Calculated net spin moment per atom, degree of spin polarisation near the Fermi level and density of states near the Fermi level for 12 crystals that contain oxygen. Method AM05, program VASP.

```
crystal           structure  net moment per atom (μB)  degree of spin polarisation (%)  DOS within 0.2 eV of the Fermi level (states/eV per atom)
PaBaO3     cubic perovskite                     0.200                             86.8                                                       0.77
BaRuO3     cubic perovskite                     0.219                              5.0                                                       0.76
VO2                fluorite                     0.333                            100.0                                                       0.65
LaMnPO               P4/nmm                     0.323                             69.2                                                       0.59
La2MnCoO6               R-3                     0.600                             81.6                                                       0.55
Sr2FeRuO6             Fm-3m                     0.590                             38.2                                                       0.54
VCuO2              P6_3/mmc                     0.068                              7.0                                                       0.54
TiVO4                 I-4m2                     0.158                             89.2                                                       0.53
VO2                  rutile                     0.329                             78.5                                                       0.53
SrTiFe2O6               R32                     0.603                             66.1                                                       0.45
Sr2FeBiO6             Fm-3m                     0.292                             89.0                                                       0.33
Sr2TiFeO6             Fm-3m                     0.200                             98.3                                                       0.32
```

- Checked density of states near the Fermi level against degree of spin polarisation near the Fermi level: no clear connection in these data.
- Range of density of states near the Fermi level: from 0.32 states/eV per atom for Sr2TiFeO6 to 0.77 states/eV per atom for PaBaO3.
- The density of states near the Fermi level of PaBaO3 (0.77 states/eV per atom) is close to that of BaRuO3 (0.76 states/eV per atom), but their degree of spin polarisation near the Fermi level values are 86.8 % and 5.0 %.
- Mean density of states near the Fermi level: 0.41 states/eV per atom for the 4 crystals that contain iron, 0.61 states/eV per atom for the others.

Caveat: some of these crystals exist only on paper, and calculations of this kind do not show which of them can be made.